**Calculated surface energy and mean nearest-neighbour distance for films that contain tantalum**

Here we collect 19 films that contain tantalum and list their surface energy and mean nearest-neighbour distance. All values were calculated with PET-OMat-S, using UPET 0.3.1.

```
crystal         crystal structure    film  surface energy (J/m²)  mean nearest-neighbour distance (Å)
TaAgO3(11-20)                R-3c  10.9 Å                   0.63                                2.004
TiTa2C3(100)                 C2/m   6.6 Å                   1.48                                2.173
TaAlGa2(100)                I-4m2   5.7 Å                   1.67                                2.705
Ta4NbC4(001)                 I4/m   4.4 Å                   1.85                                2.166
TaNbW2Si8(010)               Cmm2  12.0 Å                   2.03                                2.568
Ta3Si4Ge2(001)               C222   6.7 Å                   2.09                                2.640
ScTaFe2(110)              Heusler   6.4 Å                   2.15                                2.586
TaRuN(100)                 P4/nmm   7.6 Å                   2.48                                2.104
Ta2N(10-10)             CdI2 type   5.4 Å                   2.67                                2.103
Ta2WMo2(010)                   Cm   9.1 Å                   2.74                                2.683
Ta4W(100)                    I4/m   3.6 Å                   2.83                                2.663
TiTaC2(10-10)                R-3m   3.6 Å                   2.84                                2.073
TiTa4Mo5(101)              P4/mmm   9.4 Å                   2.88                                2.642
TaWMo2(110)               Heusler   6.7 Å                   2.91                                2.700
Ta8Pt(100)                 I4/mmm  19.2 Å                   2.99                                2.811
HfTa2NbC4(010)               C2/m   6.3 Å                   3.03                                2.125
TaNbC(11-20)                 P3m1   4.7 Å                   3.05                                2.105
TaW2(001)                    Fmmm  13.5 Å                   3.20                                2.730
HfTa2C3(001)                 Immm   4.8 Å                   3.52                                2.209
```

Knowing the mean nearest-neighbour distance of a crystal here tells you little about its surface energy. Take TaAlGa2(100) and TaWMo2(110). Their mean nearest-neighbour distances are close, 2.705 Å and 2.700 Å, while their surface energies are clearly apart, 1.67 J/m² and 2.91 J/m². The surface energy runs from 0.63 J/m² for TaAgO3(11-20) up to 3.52 J/m² for HfTa2C3(001).